Calculated values of the change in volume per atom, distance to the site's neighbours and substitution energy are reported for 13 phosphorus-doped crystals. SevenNet was used throughout, with SevenNet-0 as the method.

```json
[
  {"crystal": "Mg7ZnO8", "crystal structure": "P2/m", "defect": "P-doped, cell of 32 atoms", "change in volume (%)": 5.470, "mean distance to neighbours (Å)": 2.33, "substitution energy (eV)": 8.408},
  {"crystal": "MgO", "crystal structure": "rock salt", "defect": "P-doped, cell of 32 atoms", "change in volume (%)": 6.648, "mean distance to neighbours (Å)": 2.34, "substitution energy (eV)": 8.199},
  {"crystal": "ZrO2", "crystal structure": "P4_2/nmc", "defect": "P-doped, cell of 24 atoms", "change in volume (%)": 11.058, "mean distance to neighbours (Å)": 2.51, "substitution energy (eV)": 7.434},
  {"crystal": "SrHfO3", "crystal structure": "I4/mcm", "defect": "P-doped, cell of 30 atoms", "change in volume (%)": 4.537, "mean distance to neighbours (Å)": 2.46, "substitution energy (eV)": 6.776},
  {"crystal": "Y2TaNbO8", "crystal structure": "C2", "defect": "P-doped, cell of 24 atoms", "change in volume (%)": 6.706, "mean distance to neighbours (Å)": 2.33, "substitution energy (eV)": 6.498},
  {"crystal": "SnO2", "crystal structure": "rutile", "defect": "P-doped, +2% biaxial strain in the (001) plane, cell of 24 atoms", "change in volume (%)": 2.684, "mean distance to neighbours (Å)": 2.37, "substitution energy (eV)": 5.517},
  {"crystal": "SiO2", "crystal structure": "C2", "defect": "P-doped, cell of 24 atoms", "change in volume (%)": 1.752, "mean distance to neighbours (Å)": 2.20, "substitution energy (eV)": 5.370},
  {"crystal": "HfN", "crystal structure": "rock salt", "defect": "P-doped, cell of 32 atoms", "change in volume (%)": 3.174, "mean distance to neighbours (Å)": 2.41, "substitution energy (eV)": 2.807},
  {"crystal": "Cu4O3", "crystal structure": "I4_1/amd", "defect": "P-doped, cell of 28 atoms", "change in volume (%)": 3.058, "mean distance to neighbours (Å)": 2.13, "substitution energy (eV)": 2.551},
  {"crystal": "SiGe5", "crystal structure": "P3m1", "defect": "P-doped, cell of 36 atoms", "change in volume (%)": -0.068, "mean distance to neighbours (Å)": 2.44, "substitution energy (eV)": 0.059},
  {"crystal": "SiGe2Sn", "crystal structure": "P-4m2", "defect": "P-doped, cell of 32 atoms", "change in volume (%)": -0.584, "mean distance to neighbours (Å)": 2.48, "substitution energy (eV)": -0.153},
  {"crystal": "Si3Sn", "crystal structure": "Cm", "defect": "P-doped, cell of 24 atoms", "change in volume (%)": 0.197, "mean distance to neighbours (Å)": 2.49, "substitution energy (eV)": -0.245},
  {"crystal": "Si9Ge", "crystal structure": "Imm2", "defect": "P-doped, cell of 30 atoms", "change in volume (%)": -0.446, "mean distance to neighbours (Å)": 2.37, "substitution energy (eV)": -0.293}
]
```

A larger change in volume per atom is generally accompanied by a higher substitution energy, although the trend is not strict. An exception is found for P-doped ZrO2 and P-doped Mg7ZnO8. The change in volume per atom of P-doped ZrO2 is larger (11.058 % against 5.470 %), yet its substitution energy is lower (7.434 eV against 8.408 eV). The substitution energy ranges from −0.293 eV for P-doped Si9Ge to 8.408 eV for P-doped Mg7ZnO8. The energies reported for the defects, which are all neutral, correspond to the exchange of atoms with the pure elements.